**Band gap, elastic constant C12 and elastic constant C11 across crystals that contain lithium**

This table covers 6 crystals that contain lithium. Their band gap, elastic constant C12 and elastic constant C11 were calculated in VASP at the rev-vdW-DF2 level.

| crystal | structure | band gap (eV) | C12 (GPa) | C11 (GPa) |
|---|---|---|---|---|
| CsLiSe | P4/nmm | 2.3 | 11 | 41.0 |
| LiPO3 | R3m | 3.1 | 27 | 54.0 |
| LiCl | I4/mmm | 5.5 | 12 | 72.6 |
| LiGa3 | Cu3Au type | 0.0 | 31 | 78.1 |
| LiPd2Sn | Heusler | 0.0 | 113 | 122.2 |
| LiInO2 | P4/mmm | 0.0 | 134 | 268.8 |

Crystals with a higher elastic constant C12 tend to have a smaller band gap. Despite an elastic constant C12 of 27 GPa, higher than the 11 GPa of CsLiSe, LiPO3 has a band gap of 3.1 eV, which is larger than the 2.3 eV of CsLiSe.